### Calculated volume per atom and formation energy of crystals that contain boron

Calculations with PBE in VASP 6.6.1 gave the volume per atom and formation energy listed here for 18 crystals that contain boron. The mean atomic mass followed directly from the chemical formula. PBE usually gives volumes slightly larger than measured, and so densities slightly too low. These calculations did not show whether all of these crystals can be made, and some exist only on paper.

| crystal | structure | volume per atom (Å³) | mean atomic mass (u) | formation energy (eV/atom) |
|---|---|---|---|---|
| VBO3 | R-3c | 9.12 | 22 | −2.324 |
| RbHg2BO3F2 | R32 | 22.19 | 65 | −1.527 |
| ScAlB2N4 | P3m1 | 9.20 | 19 | −0.779 |
| Zr7Ni6B8 | P6/m | 12.08 | 51 | −0.664 |
| DyCoB4 | Pbam | 9.47 | 44 | −0.595 |
| Ti3Ta3Si2B | P31m | 15.10 | 84 | −0.587 |
| TbNiB4 | I4/mmm | 10.11 | 43 | −0.581 |
| Mn3Mo3B4 | Pm | 10.18 | 50 | −0.438 |
| Y4Fe3B6 | R-3m | 13.79 | 45 | −0.397 |
| ScNb2Co5B2 | Cmmm | 11.72 | 55 | −0.393 |
| Fe5CoB6 | Amm2 | 7.96 | 34 | −0.368 |
| Er3Mn3Co8B4 | P6/mmm | 12.03 | 66 | −0.310 |
| Ga2Fe12Co9B6 | Fm-3m | 10.13 | 48 | −0.213 |
| Y4Fe16B3C | P-6m2 | 12.88 | 54 | −0.202 |
| Ni3B | R-3c | 10.14 | 47 | −0.103 |
| Ca2Fe21B6 | Fm-3m | 10.95 | 45 | −0.075 |
| Mg4Cr3B5 | C2/m | 14.16 | 26 | 0.291 |
| InB6Sb7 | R3m | 20.94 | 74 | 0.383 |

As a tendency, crystals with a higher mean atomic mass also showed a larger volume per atom. One exception was Mn3Mo3B4: its mean atomic mass was higher than that of Mg4Cr3B5 (50 u against 26 u), yet its volume per atom was smaller (10.18 Å³ against 14.16 Å³). RbHg2BO3F2 (65 u) and Er3Mn3Co8B4 (66 u) were close in mean atomic mass but far apart in volume per atom, at 22.19 Å³ and 12.03 Å³.